For 11 crystals of space group Fm-3m that contain oxygen, the effective electron mass and minimum direct gap were calculated with SCAN in VASP 6.6.1, and the results are collected below. The crystal structures had been relaxed beforehand with a different method, PBEsol. The mean atomic mass in the table is not a result of the calculations but follows directly from the formula.

```
crystal,electron mass (mₑ),mean atomic mass (u),minimum direct gap (eV)
LuNbPb2O6,0.286,78,2.71
LaNbPb2O6,0.299,74,1.90
YNbPb2O6,0.289,69,2.57
ScNbPb2O6,0.282,65,2.93
Ba2TaAlO6,0.882,58,4.03
Sr2MoPbO6,1.725,57,0.69
SnAsO3,0.228,48,1.14
La2ScAlO6,0.580,45,3.71
NaSr2IO6,0.504,42,3.18
NaSr2BrO6,0.526,37,1.45
CaAsO3,0.228,33,1.90
```

The series ScNbPb2O6 0.282 mₑ, YNbPb2O6 0.289 mₑ, LaNbPb2O6 0.299 mₑ changes only one element, each time for the next one down the group, and the effective electron mass grows with every step. The effective electron mass does not follow the minimum direct gap in any clear way here. The mean effective electron mass is 0.918 mₑ for the 3 crystals that contain strontium and 0.384 mₑ for those that do not.